This table holds the calculated formation energy and mean nearest-neighbour distance of 11 crystals of space group P31m. The calculations were done in UPET at the PET-OMat-S+D3(BJ) level. The mean atomic mass is taken from the formula of each crystal rather than from the calculations.

| crystal | formation energy (eV/atom) | mean atomic mass (u) | mean nearest-neighbour distance (Å) |
|---|---|---|---|
| ZrTi2Zn3N6 | -0.9616 | 39 | 1.9910 |
| Al2GaB3P3N3 | -0.7151 | 24 | 1.7710 |
| AlGa9In2N12 | -0.5710 | 44 | 1.9548 |
| AlGa3In2N6 | -0.5487 | 46 | 1.9555 |
| Ga6In6TeSe5S6 | -0.5193 | 76 | 2.5238 |
| Zn6P3BrCl2 | -0.4599 | 53 | 2.3496 |
| Cd3Te2Se | -0.4095 | 112 | 2.7230 |
| AlIn5N6 | -0.2829 | 57 | 2.0490 |
| CdHg5S6 | -0.2739 | 109 | 2.5545 |
| Al3Ga3Sb3As2P | -0.2029 | 70 | 2.4714 |
| Al3Tl3SbAs2P3 | -0.0521 | 88 | 2.4640 |

Crystals with a larger mean nearest-neighbour distance mostly have a higher mean atomic mass as well. This does not hold for ZrTi2Zn3N6 and AlGa9In2N12. The mean nearest-neighbour distance of ZrTi2Zn3N6 is larger (1.9910 Å against 1.9548 Å), but its mean atomic mass of 39 u is lower than the 44 u of AlGa9In2N12. The largest mean nearest-neighbour distance in the table belongs to Cd3Te2Se, with 2.7230 Å, and the smallest to Al2GaB3P3N3, with 1.7710 Å.